Minimum direct gap, electron affinity and ionisation energy across films that contain oxygen

Each row is one of 17 films that contain oxygen, with its calculated minimum direct gap, electron affinity and ionisation energy. The method was LAK, and the program was VASP 6.6.1. Before these calculations, each structure was relaxed with r2SCAN.

| crystal | crystal structure | film | minimum direct gap (eV) | electron affinity (eV) | ionisation energy (eV) |
|---|---|---|---|---|---|
| GeO2(100) | rutile | 8.9 Å | 3.2 | 5.78 | 8.95 |
| TiGeO4(010) | Cmmm | 9.8 Å | 1.3 | 6.52 | 7.83 |
| SnO2(001) | Pbcn | 5.3 Å | 1.5 | 6.19 | 7.65 |
| MgHf2O5(010) | Cmcm | 10.3 Å | 3.8 | 3.71 | 7.50 |
| TiO2(001) | C2/m | 12.5 Å | 3.4 | 4.16 | 7.28 |
| MgGeO3(001) | Pnma | 7.4 Å | 2.6 | 4.49 | 7.05 |
| PbHBrO(100) | Pnma | 10.9 Å | 3.6 | 3.45 | 6.88 |
| LuOF(0001) | R-3m | 6.2 Å | 5.1 | 2.09 | 6.84 |
| NaNO2(010) | Imm2 | 5.4 Å | 3.0 | 3.79 | 6.79 |
| In2O3(0001) | R-3c | 9.7 Å | 2.1 | 4.52 | 6.61 |
| Li2GeO3(100) | Cmc2_1 | 9.7 Å | 4.6 | 1.94 | 6.56 |
| BaGeO3(001) | P2_12_12_1 | 6.4 Å | 4.3 | 1.31 | 5.51 |
| BaO2(001) | I4/mmm | 16.9 Å | 2.9 | 1.80 | 4.70 |
| Mg5ZnO6(010) | Cmmm | 6.3 Å | 3.9 | 1.84 | 4.64 |
| LaYO3(11-20) | P-3m1 | 7.5 Å | 3.2 | 1.24 | 4.38 |
| HfO2(010) | P2_1/c | 5.2 Å | 2.2 | 1.98 | 4.15 |
| LaCuO2(11-20) | R-3m | 7.6 Å | 2.3 | 1.56 | 3.81 |

Ionisation energy and electron affinity go together, as a rule. A higher ionisation energy mostly comes with a larger electron affinity. Exceptions exist. Take MgHf2O5(010): its ionisation energy, 7.50 eV, is higher than that of In2O3(0001), 6.61 eV. Yet its electron affinity, 3.71 eV, is smaller than that of In2O3(0001), 4.52 eV. No crystal in the table exceeds GeO2(100) in ionisation energy, at 8.95 eV. None falls below LaCuO2(11-20), at 3.81 eV.